**Computed change in volume per atom, substitution energy and distance to the site's neighbours for phosphorus-doped crystals**

For 19 phosphorus-doped crystals we calculated the change in volume per atom, substitution energy and distance to the site's neighbours with MACE-MPA-0, using MACE 0.3.16. The results are collected in the table below.

| crystal | crystal structure | defect | change in volume (%) | substitution energy (eV) | mean distance to neighbours (Å) |
|---|---|---|---|---|---|
| HfTa2C3 | I4/mmm | P-doped, cell of 30 atoms | 2.299 | 1.316 | 2.408 |
| Ti5Se4 | I4/m | P-doped, cell of 27 atoms | -0.557 | 0.204 | 2.505 |
| Cu2Sb | P4/nmm | P-doped, cell of 24 atoms | -2.509 | 0.299 | 2.611 |
| PdPtTe2Se2 | Pm | P-doped, cell of 24 atoms | -0.792 | 0.608 | 2.382 |
| NbN | NiAs type | P-doped, cell of 36 atoms | 2.150 | 3.157 | 2.341 |
| SrAg4PbO4 | C2 | P-doped, cell of 30 atoms | 3.385 | 2.489 | 2.302 |
| MoSi3C4 | Cm | P-doped, cell of 32 atoms | -0.799 | 1.211 | 1.849 |
| Si4SnC5 | P3m1 | P-doped, cell of 30 atoms | 3.644 | 1.486 | 2.204 |
| Ta2NbN3 | P-6m2 | P-doped, cell of 24 atoms | 3.511 | 2.965 | 2.350 |
| La5YO9 | R3 | P-doped, cell of 30 atoms | 5.100 | 6.454 | 2.756 |
| Ta5AuS | F-43m | P-doped, cell of 28 atoms | 0.031 | 0.206 | 2.486 |
| MnCN2 | R-3m | P-doped, cell of 32 atoms | 2.809 | 1.960 | 1.655 |
| ZnS | R3m | P-doped, cell of 40 atoms | 0.387 | 1.615 | 2.292 |
| Si3Sn | R3m | P-doped, cell of 28 atoms | -0.178 | 0.087 | 2.488 |
| Si4GeC3 | Amm2 | P-doped, cell of 32 atoms | -1.667 | -1.351 | 2.196 |
| TiN | rock salt | P-doped, cell of 32 atoms | 3.087 | 2.614 | 2.271 |
| CuS | P6_3/mmc | P-doped, cell of 36 atoms | -0.074 | 0.875 | 2.206 |
| Zn2Cd2TeSe3 | Pmm2 | P-doped, cell of 32 atoms | -0.910 | 1.122 | 2.415 |
| TaNbCN | P3m1 | P-doped, cell of 36 atoms | 1.845 | 1.241 | 2.357 |

Broadly speaking, the change in volume per atom follows the substitution energy: where one is higher, the other is usually larger. The comparison of P-doped NbN with P-doped Si4SnC5 runs counter to this trend. Although P-doped NbN has the higher substitution energy of the two (3.157 eV against 1.486 eV), its change in volume per atom is smaller (2.150 % against 3.644 %). Values of the change in volume per atom range from -2.509 % for P-doped Cu2Sb to 5.100 % for P-doped La5YO9.

The energies given are for neutral defects, with the pure elements serving as the source and sink of atoms.